# Computed band gaps for a set of crystals of space group P4/mmm

The table lists the band gaps of 6 crystals of space group P4/mmm, calculated with revTPSS in VASP. The geometries come from an earlier relaxation with PBEsol. The mean atomic mass column is derived from the formula, not from the calculations.

```
crystal    mean atomic mass (u)  band gap (eV)
Ca2ScNbO6                    31            1.4
Sr2ScNbO6                    41            0.8
Mg2ZrHfO6                    41            0.8
Ba2ScNbO6                    51            0.5
ZrTaC2                       74            0.0
LiCu4Bi2P                    89            0.0
```

Along the series Ca2ScNbO6 1.4 eV, Sr2ScNbO6 0.8 eV, Ba2ScNbO6 0.5 eV, in which one element is replaced by the next down its group, the band gap falls at each step. On the whole, the band gap tends to be smaller where the mean atomic mass is higher. Crystals that contain niobium, of which there are 3, have a mean band gap of 0.9 eV. The rest average 0.3 eV.